The table below lists the Young's modulus, elastic constant C33, transverse speed of sound and elastic constant C13 of 14 crystals that contain nitrogen, calculated with MACE-MPA-0 in MACE.

| crystal | structure | Young's modulus (GPa) | C33 (GPa) | transverse speed of sound (km/s) | C13 (GPa) |
|---|---|---|---|---|---|
| Y6AlGaN8 | P3m1 | 95.65 | 99.21 | 2.7 | 82.8 |
| ZrGeN2 | P4/mmm | 132.30 | 232.52 | 2.7 | 86.1 |
| Y3In2N5 | R-3m | 202.52 | 262.64 | 3.5 | 75.8 |
| Lu2PN | P4/mmm | 220.59 | 278.99 | 3.1 | 58.1 |
| NbCrN2 | R-3m | 224.52 | 397.35 | 3.3 | 223.0 |
| Fe2Co2N | P4/mmm | 249.93 | 393.06 | 3.5 | 159.1 |
| ZrTiMoN3 | I4mm | 268.89 | 324.77 | 3.8 | 149.1 |
| TiTaN2 | R-3m | 269.10 | 333.21 | 3.1 | 229.0 |
| DyYN2 | P4/mmm | 287.92 | 316.32 | 3.9 | 82.8 |
| Zr2TiNb2N5 | R-3m | 291.65 | 371.87 | 3.9 | 238.2 |
| ScAl2CNO | R-3m | 292.29 | 306.44 | 5.8 | 95.3 |
| V3CrMoN5 | P3m1 | 322.32 | 500.35 | 4.2 | 171.5 |
| Sc5AlN6 | P-3m1 | 367.30 | 452.32 | 6.0 | 83.1 |
| ScHf4N5 | I4/m | 380.99 | 508.91 | 3.6 | 153.1 |

There is a broad tendency for the Young's modulus to follow the transverse speed of sound, so that a higher transverse speed of sound mostly comes with a higher Young's modulus. Not every pair follows it, however. For Y3In2N5 the transverse speed of sound is 3.5 km/s and for TiTaN2 it is 3.1 km/s, so Y3In2N5 has the higher transverse speed of sound, but its Young's modulus of 202.52 GPa is lower than the 269.10 GPa found for TiTaN2.